# Density and volume per atom for a set of crystals of space group R-3m that contain cobalt

For 7 crystals of space group R-3m that contain cobalt we tabulate the density and volume per atom. These are computed results, obtained with PET-OMat-S using UPET.

| crystal | density (g/cm³) | volume per atom (Å³) |
|---|---|---|
| CoAu | 14.38 | 14.78 |
| ZnFe2Co4Si | 8.09 | 11.31 |
| AlCo4 | 7.64 | 11.42 |
| Fe4CoNi2 | 8.29 | 11.44 |
| TiNb2Co4Ag | 8.62 | 13.91 |
| GaCo | 8.39 | 12.73 |
| Li4TaCo3O8 | 5.59 | 9.53 |

As a general trend, a crystal with a higher density tends to have a larger volume per atom too. The trend does not hold for ZnFe2Co4Si and AlCo4. Although the density of ZnFe2Co4Si is higher (8.09 g/cm³ against 7.64 g/cm³), its volume per atom of 11.31 Å³ is smaller than the 11.42 Å³ of AlCo4. The relation to keep in mind is density = mean atomic mass / volume per atom. Taking u and Å³ as units, a factor of 1.6605 yields g/cm³. For the density, the extremes are CoAu (14.38 g/cm³) and Li4TaCo3O8 (5.59 g/cm³), the former being the highest and the latter the lowest.